For 7 point defects in crystals that contain tungsten, density of states near the Fermi level, substitution energy, change in volume per atom and distance to the site's neighbours were computed with r2SCAN+SOC, using the unnamed code, and are collected below.

| crystal | crystal structure | defect | DOS within 0.4 eV of the Fermi level (states/eV per atom) | substitution energy (eV) | change in volume (%) | mean distance to neighbours (Å) |
|---|---|---|---|---|---|---|
| W | bcc | Al-doped, cell of 32 atoms | 0.37 | 0.0 | -0.3 | 2.77 |
| Ta15W | Pm-3m | Nb-doped, cell of 32 atoms | 1.23 | 0.0 | 0.0 | 2.88 |
| WSi2 | I4/mmm | Rh-doped, cell of 48 atoms | 0.25 | 2.2 | 0.6 | 2.62 |
| W2B | I4/mcm | Nb-doped, cell of 24 atoms | 0.48 | -0.5 | 0.7 | 2.78 |
| WSi4C5 | R3m | Nb-doped, cell of 40 atoms | 0.20 | -1.0 | 0.7 | 2.14 |
| WN | WC type | Ag-doped, cell of 36 atoms | 0.39 | 0.3 | 1.4 | 2.36 |
| Ti3WC4 | R-3m | Hf-doped, cell of 32 atoms | 0.26 | 0.2 | 1.5 | 2.23 |

At the top of the range sits Nb-doped Ta15W, with a distance to the site's neighbours of 2.88 Å. Nb-doped WSi4C5 is at the bottom with 2.14 Å. On the whole, distance to the site's neighbours and density of states near the Fermi level rise together. Where the distance to the site's neighbours is larger, the density of states near the Fermi level is mostly higher too. Not every pair follows the tendency. The distance to the site's neighbours of Al-doped W is larger than that of Ag-doped WN (2.77 Å versus 2.36 Å), while its density of states near the Fermi level of 0.37 states/eV per atom is lower than the 0.39 states/eV per atom of Ag-doped WN.

All defects are taken as neutral. Energies refer to atoms exchanged with the pure elements.